### Maximum zone-centre phonon frequency without LO shift and minimum optical phonon frequency for a set of crystals of four elements

The table lists 13 crystals of four elements with their maximum zone-centre phonon frequency without LO shift and minimum optical phonon frequency, all calculated with PBEsol in VASP.

```
crystal	structure	max. phonon at Γ, no LO shift (cm⁻¹)	min. optical phonon at Γ (cm⁻¹)
FeCoNiPd	Pmmm	265	144.99
TiZnGaIr	F-43m	255	119.15
Zn2SiSnO6	R3	683	115.61
LiCdAuSn	F-43m	257	89.36
Y2CoAgBi2	R3m	190	75.45
ZrTiCo2Bi2	P-4m2	251	72.30
AlCdNO	Pmc2_1	739	67.13
Cs2SrSnCl6	P4/mmm	254	-54.38
Sr4SnPbO8	C2/m	676	-62.37
LaYAl2O6	R32	755	-87.81
Na2NbSbO6	P4/mmm	866	-123.51
Sr2TiSnO6	Fm-3m	819	-138.14
TiGe2SnO6	P4mm	868	-169.25
```

The maximum zone-centre phonon frequency without LO shift and the minimum optical phonon frequency tend to run against each other. A higher maximum zone-centre phonon frequency without LO shift usually comes with a lower minimum optical phonon frequency. Zn2SiSnO6 and Cs2SrSnCl6 go the other way. Although the maximum zone-centre phonon frequency without LO shift of Zn2SiSnO6 is higher (683 cm⁻¹ versus 254 cm⁻¹), its minimum optical phonon frequency of 115.61 cm⁻¹ is higher than the -54.38 cm⁻¹ found for Cs2SrSnCl6. Split by whether they contain oxygen, the crystals give mean minimum optical phonon frequencies of -56.91 cm⁻¹ (the 7 that do) and 74.48 cm⁻¹ (the rest). A few words on reading the phonon table: any frequency listed as negative is really imaginary, and an imaginary mode shows that the structure is not stable in this form.